# Calculated lattice parameter c, mean nearest-neighbour distance and formation energy for a set of crystals of space group I4_1md that contain germanium

The table below collects the lattice parameter c, mean nearest-neighbour distance and formation energy of 9 crystals of space group I4_1md that contain germanium, all of which were calculated at the PET-OMat-S level with UPET.

| crystal | c (Å) | mean nearest-neighbour distance (Å) | formation energy (eV/atom) |
|---|---|---|---|
| WMoSi2Ge2 | 16.1995 | 2.644 | -0.1851 |
| LaPtGe | 14.9203 | 2.753 | -1.0951 |
| SmAlGe | 14.8131 | 2.705 | -0.6588 |
| BaAlGe | 15.3332 | 2.857 | -0.4217 |
| LaAlGe | 14.9100 | 2.760 | -0.7140 |
| LaIrGe | 14.1654 | 2.675 | -0.8336 |
| LaMgGe | 15.6611 | 2.865 | -0.5510 |
| CeAlGe | 14.8198 | 2.721 | -0.6004 |
| LiAlGe | 15.0639 | 2.631 | -0.0497 |

LaPtGe has the lowest formation energy in the table, -1.0951 eV/atom, whereas that of LiAlGe, -0.0497 eV/atom, is the highest. Taken together, the entries show the lattice parameter c growing with the formation energy in most cases, so that a higher formation energy mostly goes with a larger lattice parameter c. One departure from the trend concerns SmAlGe and LaPtGe. Although the formation energy of SmAlGe is higher, at -0.6588 eV/atom compared with -1.0951 eV/atom, its lattice parameter c is smaller, 14.8131 Å against 14.9203 Å. The comparison of LiAlGe with LaMgGe also breaks the pattern: with -0.0497 eV/atom against -0.5510 eV/atom, LiAlGe has the higher formation energy of the two, while its lattice parameter c (15.0639 Å) is smaller than that of LaMgGe (15.6611 Å). For the 4 crystals that contain lanthanum, the mean formation energy comes to -0.7984 eV/atom, and for the remaining crystals to -0.3831 eV/atom.